Computed shear modulus, transverse speed of sound, minimum direct gap and minimum optical phonon frequency for crystals of space group P2/m

The table lists the shear modulus, transverse speed of sound, minimum direct gap and minimum optical phonon frequency of 7 crystals of space group P2/m. All values were calculated with PBE in the unnamed plane-wave code.

```
crystal,shear modulus (GPa),transverse speed of sound (km/s),minimum direct gap (eV),min. optical phonon at Γ (cm⁻¹)
Ge4Te2SeS,41.8,2.7,0.224,-120.06
ZrSi3O8,152.3,5.8,1.331,139.06
Sc5InN6,135.0,5.2,0.556,119.90
ZrHf3O8,98.8,3.5,3.752,75.63
Ca3Mg3N4,40.1,4.0,0.424,57.89
Mg3Zn3N4,40.4,3.0,0.919,41.62
Zr3GeO8,94.4,4.2,2.265,95.62
```

The minimum optical phonon frequency mostly goes up with the transverse speed of sound. Compare Ca3Mg3N4 and ZrHf3O8. The transverse speed of sound is 4.0 km/s for Ca3Mg3N4 and 3.5 km/s for ZrHf3O8, so Ca3Mg3N4 has the higher transverse speed of sound. Still, its minimum optical phonon frequency of 57.89 cm⁻¹ is lower than the 75.63 cm⁻¹ of ZrHf3O8.

Of all entries, ZrSi3O8 has the highest minimum optical phonon frequency (139.06 cm⁻¹) and Ge4Te2SeS the lowest minimum optical phonon frequency (-120.06 cm⁻¹). The mean minimum optical phonon frequency is 103.44 cm⁻¹ among the 3 crystals that contain oxygen and 24.84 cm⁻¹ among the others. The table lists imaginary frequencies as negative numbers. A structure with one of them is not stable in this form.